In VASP 6.6.1, we ran PBE calculations on 6 crystals with the zinc-blende structure. The table holds the resulting lattice parameter a and density. Unlike the other columns, the mean atomic mass comes straight from the formula and not from the calculations.

| crystal | mean atomic mass (u) | a (Å) | density (g/cm³) |
|---|---|---|---|
| TaPb | 194.07 | 6.431 | 9.692 |
| SrHf | 133.06 | 7.056 | 5.031 |
| TiTe | 87.73 | 6.250 | 4.773 |
| CsH | 66.96 | 6.995 | 2.598 |
| SbC | 66.89 | 5.278 | 6.039 |
| TiSi | 37.98 | 5.783 | 2.608 |

On the whole, the lattice parameter a rises with the mean atomic mass: where the mean atomic mass is higher, the lattice parameter a is mostly larger too. One exception is TaPb, whose mean atomic mass of 194.07 u is higher than the 133.06 u of SrHf, whilst its lattice parameter a, 6.431 Å, is smaller than 7.056 Å. A close mean atomic mass does not mean a close lattice parameter a. For CsH, the mean atomic mass is 66.96 u and the lattice parameter a 6.995 Å, for SbC the mean atomic mass is 66.89 u and the lattice parameter a 5.278 Å.